We calculated the gap between filled and empty levels and maximum atomic spin moment of 12 point defects in crystals that contain germanium with mBJ, using VASP 6.6.1, and collected the results in this table. These calculations start from structures that were relaxed with PBE beforehand.

| crystal | crystal structure | defect | gap between filled and empty levels (eV) | max. spin moment of an atom (μB) |
|---|---|---|---|---|
| SiGeO4 | C222_1 | 6.25% N | 5.1 | 0.6 |
| In2Ge2O7 | C2/m | 14.3% N | 3.4 | 0.6 |
| Ti2VGeO8 | Cmm2 | Ge-on-Ti antisite (site 2 of 2), cell of 24 atoms | 2.1 | 0.9 |
| Si3Ge3N8 | Pm | Ge vacancy (site 1 of 3), cell of 27 atoms | 2.0 | 0.6 |
| Hf2SiGeO8 | I-4 | Ta-doped, cell of 24 atoms | 1.9 | 0.8 |
| Al4GeO8 | C2/m | 25% Zn | 1.1 | 0.7 |
| Zr2SiGeO8 | Cmm2 | Zr vacancy (site 2 of 2), cell of 23 atoms | 1.0 | 0.8 |
| Si2GeSn | Pmm2 | V-doped, −2.4% biaxial strain in the (001) plane, cell of 32 atoms | 0.2 | 1.0 |
| CoGe | P2_13 | Ge vacancy, cell of 31 atoms | 0.0 | 1.1 |
| Mg2TiGeO6 | R3 | F interstitial, cell of 41 atoms | 0.0 | 0.2 |
| LiGeBO4 | I-4 | Li-on-Ge antisite, cell of 35 atoms | 0.0 | 0.6 |
| Si3Ge5 | P3m1 | Si vacancy (site 2 of 3), cell of 31 atoms | 0.0 | 0.0 |

Knowing the maximum atomic spin moment of a crystal here doesn't tell you much about its gap between filled and empty levels.